Table of density, density of states near the Fermi level and volume per atom for crystals of space group Immm

With LDA in SIESTA, the density, density of states near the Fermi level and volume per atom were calculated for 15 crystals of space group Immm, and the table collects the results. The mean atomic mass is not a result of the calculations but follows from the formula.

```json
[
  {"crystal": "ZnHg2TeSe2", "density (g/cm³)": 9.3, "DOS within 0.2 eV of the Fermi level (states/eV per atom)": 0.408, "volume per atom (Å³)": 22.267, "mean atomic mass (u)": 125.4},
  {"crystal": "Ga4Te3S3", "density (g/cm³)": 5.9, "DOS within 0.2 eV of the Fermi level (states/eV per atom)": 0.405, "volume per atom (Å³)": 21.497, "mean atomic mass (u)": 75.8},
  {"crystal": "Zn2HgSe3", "density (g/cm³)": 7.9, "DOS within 0.2 eV of the Fermi level (states/eV per atom)": 0.335, "volume per atom (Å³)": 19.798, "mean atomic mass (u)": 94.7},
  {"crystal": "In2Pd", "density (g/cm³)": 9.9, "DOS within 0.2 eV of the Fermi level (states/eV per atom)": 0.222, "volume per atom (Å³)": 18.804, "mean atomic mass (u)": 112.0},
  {"crystal": "Zr2AlSi2", "density (g/cm³)": 5.3, "DOS within 0.2 eV of the Fermi level (states/eV per atom)": 0.428, "volume per atom (Å³)": 16.574, "mean atomic mass (u)": 53.1},
  {"crystal": "NbPd2", "density (g/cm³)": 11.3, "DOS within 0.2 eV of the Fermi level (states/eV per atom)": 0.588, "volume per atom (Å³)": 14.919, "mean atomic mass (u)": 101.9},
  {"crystal": "IrP4", "density (g/cm³)": 7.1, "DOS within 0.2 eV of the Fermi level (states/eV per atom)": 0.264, "volume per atom (Å³)": 14.863, "mean atomic mass (u)": 63.2},
  {"crystal": "RhP4", "density (g/cm³)": 5.2, "DOS within 0.2 eV of the Fermi level (states/eV per atom)": 0.313, "volume per atom (Å³)": 14.606, "mean atomic mass (u)": 45.4},
  {"crystal": "CoP4", "density (g/cm³)": 4.4, "DOS within 0.2 eV of the Fermi level (states/eV per atom)": 0.479, "volume per atom (Å³)": 13.957, "mean atomic mass (u)": 36.6},
  {"crystal": "Rh2Ir", "density (g/cm³)": 16.4, "DOS within 0.2 eV of the Fermi level (states/eV per atom)": 1.071, "volume per atom (Å³)": 13.436, "mean atomic mass (u)": 132.7},
  {"crystal": "Cu2Pt", "density (g/cm³)": 14.5, "DOS within 0.2 eV of the Fermi level (states/eV per atom)": 0.393, "volume per atom (Å³)": 12.314, "mean atomic mass (u)": 107.4},
  {"crystal": "Zr3CN2", "density (g/cm³)": 7.2, "DOS within 0.2 eV of the Fermi level (states/eV per atom)": 0.280, "volume per atom (Å³)": 11.983, "mean atomic mass (u)": 52.3},
  {"crystal": "Sc3IrC4", "density (g/cm³)": 7.0, "DOS within 0.2 eV of the Fermi level (states/eV per atom)": 0.325, "volume per atom (Å³)": 11.148, "mean atomic mass (u)": 46.9},
  {"crystal": "Ta2NbC3", "density (g/cm³)": 12.6, "DOS within 0.2 eV of the Fermi level (states/eV per atom)": 0.306, "volume per atom (Å³)": 10.800, "mean atomic mass (u)": 81.8},
  {"crystal": "NiCu2", "density (g/cm³)": 9.8, "DOS within 0.2 eV of the Fermi level (states/eV per atom)": 0.540, "volume per atom (Å³)": 10.510, "mean atomic mass (u)": 61.9}
]
```

Of the crystals listed, Rh2Ir has the highest density, at 16.4 g/cm³, and CoP4 the lowest density, at 4.4 g/cm³. Crystals with a higher mean atomic mass tend to have a higher density as well. An exception is ZnHg2TeSe2: its mean atomic mass is higher than that of Ta2NbC3 (125.4 u against 81.8 u), yet its density is lower (9.3 g/cm³ against 12.6 g/cm³). ZnHg2TeSe2 is less dense than Ta2NbC3 despite its heavier atoms, because they take up more room: 22.267 Å³ per atom against 10.800 Å³. As density is mean atomic mass over volume per atom, this accounts for the difference. The density increases at each step of the series CoP4 4.4 g/cm³, RhP4 5.2 g/cm³, IrP4 7.1 g/cm³, where a single element moves down its group. A mean density of 5.6 g/cm³ holds for the 3 crystals that contain phosphorus, and one of 9.8 g/cm³ for the others.